Calculations with SevenNet-l3i5+D3(BJ) in SevenNet 0.13.0 were carried out for 11 crystals that contain aluminium, and the resulting formation energy and minimum optical phonon frequency are tabulated below.

```
crystal             formation energy (eV/atom)  min. optical phonon at Γ (cm⁻¹)
ScAlB2N4 (P-42m)                         -0.93                           211.56
YAlN2 (P-6m2)                            -1.14                          -382.88
AlB6N7 (Fmm2)                            -1.18                          -115.72
NaAlS2 (I4_1/amd)                        -1.20                          -163.52
Al2SbPO8 (P222)                          -1.93                           -48.77
Al2AsPO8 (P222)                          -1.99                            70.86
Al3InO6 (Cm)                             -2.66                           119.19
BaTiAl2O6 (R32)                          -2.75                          -309.23
KZr2AlO6 (Amm2)                          -2.79                            41.99
Mg4Al6SO12 (I-43m)                       -2.85                           148.48
CaZrAl2O6 (R32)                          -3.14                          -183.28
```

No clear relation between the formation energy and the minimum optical phonon frequency is seen in this table. ScAlB2N4 has the highest minimum optical phonon frequency of the table, 211.56 cm⁻¹, and YAlN2 the lowest, -382.88 cm⁻¹. For BaTiAl2O6 and KZr2AlO6, the formation energy is almost the same (-2.75 eV/atom, -2.79 eV/atom), whereas the minimum optical phonon frequency is clearly different (-309.23 cm⁻¹, 41.99 cm⁻¹). Negative entries among the phonon frequencies stand for imaginary modes, which show that the structure is unstable in this form.